# Boron interstitials: calculated maximum shift of a host atom and defect formation energy

This memo covers 9 boron interstitials. Their maximum shift of a host atom and defect formation energy come from PET-OMat-S calculations run in UPET and are given in the table that follows.

```
crystal  crystal structure                                                                    defect  max. shift of a host atom (Å)  defect formation energy (eV)
MoC                WC type                                          B interstitial, cell of 37 atoms                            0.1                          1.10
TaNbC                 P3m1                                          B interstitial, cell of 28 atoms                            0.1                         -0.26
ThLuAl6              P-6m2                                          B interstitial, cell of 25 atoms                            0.1                          1.01
Ir                     hcp                                          B interstitial, cell of 37 atoms                            0.1                          1.23
NbAl12                Im-3                                          B interstitial, cell of 27 atoms                            0.3                          0.60
MnB2                P6/mmm                                          B interstitial, cell of 25 atoms                            0.4                          3.66
ZrNb3C4               R-3m                                          B interstitial, cell of 33 atoms                            0.5                          2.96
Sb                    R-3m                                          B interstitial, cell of 33 atoms                            0.7                          2.81
YB2                 P6/mmm  B interstitial, −1% biaxial strain in the (0001) plane, cell of 37 atoms                            0.9                          3.07
```

In most rows, a larger maximum shift of a host atom is paired with a higher defect formation energy. Treat this as a tendency, not a rule. When the B interstitial in NbAl12 and the B interstitial in Ir are compared, the tendency is reversed: the B interstitial in NbAl12 has the larger maximum shift of a host atom, 0.3 Å against 0.1 Å, yet its defect formation energy is lower, 0.60 eV against 1.23 eV. The B interstitial in Sb and the B interstitial in MnB2 are a further exception. The maximum shift of a host atom is larger for the B interstitial in Sb (0.7 Å) than for the B interstitial in MnB2 (0.4 Å), but the defect formation energy does not follow, since 2.81 eV for the B interstitial in Sb is lower than 3.66 eV for the B interstitial in MnB2.

Each defect is taken as neutral, and its energy is given for exchange of atoms with the pure elements.